### Sheets that contain titanium: calculated band gap, ionisation energy and electron affinity

We calculated the band gap, ionisation energy and electron affinity of 6 sheets that contain titanium with LDA, using SIESTA 5.4.2, and the results are collected in the table. Before these calculations, the structures had been relaxed with a different method, PBE+D3(BJ).

| crystal | form | band gap (eV) | ionisation energy (eV) | electron affinity (eV) |
|---|---|---|---|---|
| Zr2TiSnN4Cl4 | single layer | 1.285 | 6.823 | 5.54 |
| TiSnSe4 | 2 layers | 0.000 | 5.745 | 5.63 |
| Zr2HfTiS8 | single layer | 0.665 | 6.358 | 5.69 |
| Hf4TiS10 | single layer | 0.544 | 6.386 | 5.84 |
| Hf2TiSnS8 | single layer | 0.494 | 6.373 | 5.88 |
| ZrTi2SnS8 | single layer | 0.236 | 6.237 | 6.00 |

As a rule, though not a strict one, the crystals with a higher ionisation energy are also those with a larger band gap. One exception is Hf4TiS10 compared with Zr2HfTiS8. Although the ionisation energy of Hf4TiS10 is higher, at 6.386 eV against 6.358 eV, its band gap of 0.544 eV is smaller than the 0.665 eV of Zr2HfTiS8. No crystal in the table exceeds Zr2TiSnN4Cl4 in ionisation energy, which reaches 6.823 eV there, and none falls below TiSnSe4, at 5.745 eV.